**Calculated formation energy, volume per atom and density of crystals that contain zirconium**

Here we compare 14 crystals that contain zirconium in terms of their formation energy, volume per atom and density. The values were computed with PET-OMAD-S, using UPET.

| crystal | formation energy (eV/atom) | volume per atom (Å³) | density (g/cm³) |
|---|---|---|---|
| Lu3ZrS4 (Pm-3m) | -1.717 | 18.491 | 8.4 |
| ZrAlPd2 (Heusler) | -0.824 | 16.250 | 8.5 |
| ZrSi7C8 (P3m1) | -0.164 | 11.026 | 3.6 |
| ZrTaSiC (R3m) | -0.669 | 14.672 | 8.8 |
| ZrMoSi (Fmmm) | -0.582 | 16.087 | 7.4 |
| ZrSi5Ge5C (Cm) | 0.050 | 20.065 | 4.2 |
| Sc2ZrAs2Se2 (Pmmm) | -1.287 | 21.858 | 5.3 |
| Zr3Ru2WSi3 (Amm2) | -0.871 | 15.807 | 8.7 |
| ZrTaV4 (Cm) | -0.012 | 15.245 | 8.6 |
| ZrSi2N4 (Pm) | -1.147 | 12.104 | 4.0 |
| ZrGa2 (Fddd) | -0.400 | 17.886 | 7.1 |
| ZrS2 (Pca2_1) | -1.538 | 19.462 | 4.4 |
| ZrHf2TiNb2N6 (C2) | -1.702 | 10.842 | 9.8 |
| ZrSb2 (Fddd) | -0.509 | 22.528 | 8.2 |

In this set, no crystal exceeds ZrSi5Ge5C in formation energy (0.050 eV/atom), and none falls below Lu3ZrS4 (-1.717 eV/atom). No clear connection between the density and the formation energy emerges from these data. With a density of 8.4 g/cm³ for Lu3ZrS4 and 8.5 g/cm³ for ZrAlPd2, the two crystals are close in this respect, but their formation energy values of -1.717 eV/atom and -0.824 eV/atom are clearly apart. A useful split is between the 3 crystals that contain carbon and the others. The mean formation energy is -0.261 eV/atom for the former and -0.963 eV/atom for the latter.